### Results: maximum atomic spin moment and gap between filled and empty levels of point defects in crystals that contain hydrogen

This section reports the maximum atomic spin moment and gap between filled and empty levels of 17 point defects in crystals that contain hydrogen. The values were calculated with GPAW 26.7.0, using HSE06@PBE. The geometries were taken from an earlier relaxation with PBEsol.

\begin{tabular}{lrrrr}
\hline
crystal & crystal structure & defect & max. spin moment of an atom (μB) & gap between filled and empty levels (eV) \\
\hline
RbCdH2I3O & Cc & N-doped, cell of 32 atoms & 0.28 & 3.00 \\
RbMgHBr2 & Pmmm & Br vacancy, cell of 29 atoms & 0.03 & 1.09 \\
LiH & R-3m & H vacancy, −2.4\% biaxial strain in the (111) plane, cell of 53 atoms & 0.03 & 1.48 \\
LiHS & Ama2 & Li vacancy, cell of 47 atoms & 0.25 & 1.81 \\
BaHCl & P4/nmm & Cl vacancy, cell of 23 atoms & 0.02 & 1.07 \\
NaAs3H2O9 & P-1 & As vacancy (site 1 of 3), cell of 29 atoms & 0.61 & 3.01 \\
CsHClF & Ima2 & Se-doped, cell of 32 atoms & 0.34 & 1.80 \\
RbNaH2O2 & Pm & N-doped, cell of 36 atoms & 0.31 & 2.92 \\
CaB2H8 & P4\_2/m & 12.5\% Zn & 0.11 & 1.07 \\
LiTeH & Pmc2\_1 & 12.5\% P & 0.24 & 0.96 \\
NaHO & P2\_1/m & 12.5\% F, +0.75\% biaxial strain in the (010) plane & 0.17 & 2.67 \\
NaAlH2CO5 & Imma & P-doped, cell of 40 atoms & 0.29 & 1.71 \\
Cs2HF & R-3m & H vacancy, cell of 27 atoms & 0.01 & 1.11 \\
Si3H & – & H vacancy, sheet, cell of 31 atoms & 0.22 & 1.00 \\
NaH & I4/mmm & H interstitial, +0.5\% biaxial strain in the (001) plane, cell of 33 atoms & 0.06 & 1.31 \\
K9Te3H2F & P-3m1 & Cl-doped, cell of 30 atoms & 0.02 & 0.99 \\
NaAl3H6Se2O14 & R-3m & H vacancy, cell of 25 atoms & 0.43 & 2.62 \\
\hline
\end{tabular}

- The gaps between filled and empty levels range from 0.96 eV for LiTeH with 12.5% P to 3.01 eV for the As vacancy in NaAs3H2O9.
- A broad positive relation between gap between filled and empty levels and maximum atomic spin moment is observed: a larger gap between filled and empty levels mostly goes with a larger maximum atomic spin moment.
- Compare the H vacancy in Cs2HF and LiTeH with 12.5% P: the gap between filled and empty levels is larger for the H vacancy in Cs2HF (1.11 eV against 0.96 eV), whereas the maximum atomic spin moment of the H vacancy in Cs2HF is smaller (0.01 μB against 0.24 μB). This does not follow the tendency.
- NaHO with 12.5% F and the H vacancy in NaAl3H6Se2O14 have nearly the same gap between filled and empty levels (2.67 eV and 2.62 eV) but clearly different maximum atomic spin moments (0.17 μB and 0.43 μB).
- Averaged over the 6 crystals that contain oxygen, the gap between filled and empty levels is 2.65 eV. For the remaining crystals the mean is 1.24 eV.